## Table of volume per atom and density for crystals of space group Imm2

Below you find the volume per atom and density of 6 crystals of space group Imm2. None of these values were measured. They were calculated with HISS in the unnamed plane-wave code. The mean atomic mass was not computed by the program. It is simply worked out from the formula.

| crystal | volume per atom (Å³) | mean atomic mass (u) | density (g/cm³) |
|---|---|---|---|
| AlInBSb3 | 26.5 | 86.32 | 5.4 |
| BaSrZr2O6 | 14.2 | 50.34 | 5.9 |
| Ti2RuMoN2 | 11.3 | 53.46 | 7.9 |
| Li3CoNi5Ge3 | 10.8 | 49.26 | 7.6 |
| BaSrPb2O6 | 14.7 | 73.53 | 8.3 |
| Ti2NbMoN2 | 12.3 | 52.10 | 7.0 |

Let us start with the volume per atom. AlInBSb3 has the largest volume per atom in the table, at 26.5 Å³. Li3CoNi5Ge3 has the smallest, at 10.8 Å³. There is a tendency in the table. Crystals with a larger volume per atom generally show a higher mean atomic mass. It holds for most crystals, but not necessarily for all. Here is one exception. The volume per atom of BaSrZr2O6 is 14.2 Å³, and that of Ti2RuMoN2 is 11.3 Å³. So BaSrZr2O6 has the larger volume per atom. But the mean atomic mass of BaSrZr2O6 is lower: 50.34 u, compared with 53.46 u for Ti2RuMoN2.